Ionisation energy, minimum direct gap and electron affinity of films that contain magnesium, calculated values

Using revTPSS in VASP, we calculated the ionisation energy, minimum direct gap and electron affinity of 10 films that contain magnesium, which the table below summarizes. The geometries entering these calculations had been relaxed with r2SCAN.

| crystal | crystal structure | film | ionisation energy (eV) | minimum direct gap (eV) | electron affinity (eV) |
|---|---|---|---|---|---|
| Mg3SnPb2Se6(010) | C2/m | 18.5 Å | 4.00 | 0.495 | 3.501 |
| SrMgSe2(110) | P4/mmm | 14.8 Å | 4.45 | 1.259 | 3.192 |
| MgTe2(110) | Pa-3 | 7.4 Å | 4.85 | 1.121 | 3.755 |
| MgSiO3(0001) | R-3 | 9.1 Å | 4.88 | 4.230 | 0.798 |
| MgHgTe2(11-20) | R3m | 6.9 Å | 5.30 | 1.439 | 3.864 |
| Mg4Se3S(11-20) | P-6m2 | 11.1 Å | 5.40 | 2.545 | 2.852 |
| MgCd2Te2Se(11-20) | P3m1 | 8.9 Å | 5.59 | 1.955 | 3.631 |
| MgScGaO4(11-20) | R3m | 6.6 Å | 5.80 | 3.367 | 2.433 |
| MgTi2O5(001) | Cmcm | 15.0 Å | 6.03 | 2.791 | 3.621 |
| MgSe(11-20) | wurtzite | 10.6 Å | 6.29 | 3.156 | 3.136 |

Crystals with a higher ionisation energy tend to have a larger minimum direct gap as well. The trend does not hold for MgCd2Te2Se(11-20) and MgSiO3(0001). Although the ionisation energy of MgCd2Te2Se(11-20) is higher (5.59 eV compared with 4.88 eV), its minimum direct gap is smaller, at 1.955 eV against 4.230 eV.